### On the electron affinity and band gap of films with (010) faces

The 9 films with (010) faces in the following table are characterised by their electron affinity and band gap, each value being the result of a calculation with RPBE in VASP. The geometries on which these values rest were obtained earlier by relaxation with PBEsol.

| crystal | crystal structure | film | electron affinity (eV) | band gap (eV) |
|---|---|---|---|---|
| SiGe(010) | Imm2 | 12.9 Å, H-capped | 3.79 | 0.6 |
| Ta2O5(010) | Cmmm | 13.0 Å | 4.44 | 1.0 |
| Ge2SeS(010) | Cm | 3.8 Å | 3.77 | 1.1 |
| Sc3In2N5(010) | Immm | 4.6 Å | 2.74 | 1.1 |
| Nb2O5(010) | Pmmn | 12.9 Å | 4.35 | 1.3 |
| Rb2S(010) | Pnma | 10.1 Å | 1.30 | 1.5 |
| ScAlGaN3(010) | Imm2 | 6.5 Å | 2.31 | 2.0 |
| TaAlO4(010) | C2/c | 5.0 Å | 3.34 | 3.2 |
| PbF2(010) | Pnma | 5.8 Å | 1.56 | 4.4 |

Comparing the electron affinity with the band gap, one finds that a larger electron affinity goes with a smaller band gap in most of the table. The tendency does not hold everywhere. Compared with Rb2S(010), TaAlO4(010) has the larger electron affinity (3.34 eV against 1.30 eV) but a band gap that is larger, 3.2 eV against 1.5 eV.